**Results for crystals that contain cadmium: density, formation energy and volume per atom**

Listed below are 11 crystals that contain cadmium together with their density, formation energy and volume per atom. Each value comes from a calculation with vdW-DF-cx in SIESTA.

| crystal | structure | density (g/cm³) | formation energy (eV/atom) | volume per atom (Å³) |
|---|---|---|---|---|
| Sc4ZnCdO8 | F-43m | 4.617 | -3.135 | 12.47 |
| Sr3CdFe2O6 | C2/m | 5.806 | -2.167 | 13.90 |
| ZnGa4CdO8 | F-43m | 6.180 | -1.873 | 11.22 |
| MgCdSeS | P3m1 | 3.988 | -1.042 | 25.79 |
| Mg2ZnCdSe4 | Cm | 4.222 | -0.940 | 26.66 |
| Mg4ZnCdAs4 | Pm | 4.503 | -0.472 | 21.19 |
| CdSnS2 | P4mm | 5.248 | -0.413 | 23.35 |
| NaCdSb | P4/nmm | 5.213 | -0.319 | 27.30 |
| CdHg4Te5 | Imm2 | 7.538 | -0.134 | 34.21 |
| CdAg5Sn2 | Pmm2 | 9.725 | -0.028 | 18.98 |
| LiMgCd | half-Heusler | 3.659 | 0.133 | 21.73 |

The density does not follow the volume per atom in any clear way across this set. The relation used here is simple. Density is the mean atomic mass divided by the volume per atom, and with u and Å³ as units the conversion factor to g/cm³ is 1.6605. At the upper end of the density values is CdAg5Sn2, with 9.725 g/cm³. At the lower end is LiMgCd, with 3.659 g/cm³.

It should be kept in mind that some of these crystals exist only on paper. Calculations like these cannot show whether they can be made.